This section reports calculated formation energy and effective hole mass for 12 crystals of space group P-4m2. All values were obtained with LDA as implemented in VASP 6.6.1.

\begin{tabular}{lrr}
\hline
crystal & formation energy (eV/atom) & hole mass (mₑ) \\
\hline
LuTaO4 & -3.59 & 1.275 \\
YTaO4 & -3.50 & 1.292 \\
ScTaO4 & -3.50 & 1.148 \\
Hf4TiSi2GeO16 & -3.47 & 3.443 \\
Hf4TiSi2SnO16 & -3.38 & 7.569 \\
CaZnO2 & -2.39 & 1.980 \\
CsKCdSe2 & -0.66 & 1.007 \\
Al6AsP5 & -0.58 & 0.335 \\
Al2AsP & -0.53 & 0.284 \\
B2PN & -0.48 & 0.245 \\
InBN2 & -0.30 & 0.334 \\
In6AsP5 & -0.21 & 0.085 \\
\hline
\end{tabular}

There is a general tendency for the formation energy to be lower in crystals with a larger effective hole mass. One departure from the trend concerns Hf4TiSi2SnO16 and LuTaO4. With an effective hole mass of 7.569 mₑ, Hf4TiSi2SnO16 lies above LuTaO4 at 1.275 mₑ, but its formation energy, −3.38 eV/atom, is higher than that of LuTaO4, −3.59 eV/atom.